The table summarizes the densities of states near the Fermi level computed for 7 crystals of four elements, using the PBEsol+D3(BJ) method as implemented in GPAW 26.7.0. The crystal structures were not relaxed in these calculations but taken from a prior relaxation with PBE. The mean atomic mass is not a calculated result but follows directly from the chemical formula.

\begin{tabular}{lrr}
\hline
crystal & DOS within 0.2 eV of the Fermi level (states/eV per atom) & mean atomic mass (u) \\
\hline
AlGa2As2N (P3m1) & 0.11 & 55 \\
AgGe2BiP4 (I-4) & 0.16 & 73 \\
Li4Au2GePb (R3m) & 0.26 & 88 \\
Na4Hg2SbAs (Amm2) & 0.33 & 86 \\
BaCuSbF (P4/nmm) & 0.36 & 85 \\
Sr3Hg3As2P (P-6) & 0.38 & 116 \\
Ba3Hg3As2P (P-6) & 0.42 & 133 \\
\hline
\end{tabular}

In most cases, the density of states near the Fermi level is higher where the mean atomic mass is higher. One counterexample is found in Li4Au2GePb, whose mean atomic mass is higher than that of BaCuSbF (88 u against 85 u) while its density of states near the Fermi level is lower (0.26 states/eV per atom against 0.36 states/eV per atom).